# Calculated defect formation energy and maximum shift of a host atom of point defects in crystals that contain nitrogen

The table below lists the defect formation energy and maximum shift of a host atom of 8 point defects in crystals that contain nitrogen. All values were calculated with SevenNet-0+D3(BJ) in SevenNet.

\begin{tabular}{lrrrr}
\hline
crystal & crystal structure & defect & defect formation energy (eV) & max. shift of a host atom (Å) \\
\hline
Zn2NCl & P3m1 & Cl interstitial, +2\% biaxial strain in the (0001) plane, cell of 37 atoms & 0.508 & 2.3 \\
Ga2InN3 & P-3m1 & O interstitial, cell of 25 atoms & 0.714 & 0.7 \\
BN & wurtzite & N interstitial, cell of 37 atoms & 8.717 & 0.6 \\
Si4SeN4O & Cm & N interstitial, cell of 31 atoms & 3.376 & 0.6 \\
AlN & wurtzite & N interstitial, cell of 37 atoms & 3.494 & 0.6 \\
Sr6AlGaN6 & P-6 & H interstitial, cell of 29 atoms & -0.692 & 0.3 \\
Si5GeN8 & I-4 & H interstitial, cell of 29 atoms & 0.650 & 0.1 \\
Sc2AlGaN4 & I-4 & Sc vacancy (site 2 of 2), cell of 31 atoms & 9.289 & 0.1 \\
\hline
\end{tabular}

The values in the table gave no indication that the maximum shift of a host atom depended on the defect formation energy in a systematic way. Of the crystals in the table, the Sc vacancy in Sc2AlGaN4 had the highest defect formation energy, at 9.289 eV, and the H interstitial in Sr6AlGaN6 the lowest, at −0.692 eV. Defect energies were computed for the neutral state, taking the pure elements as the reference for atoms added or removed.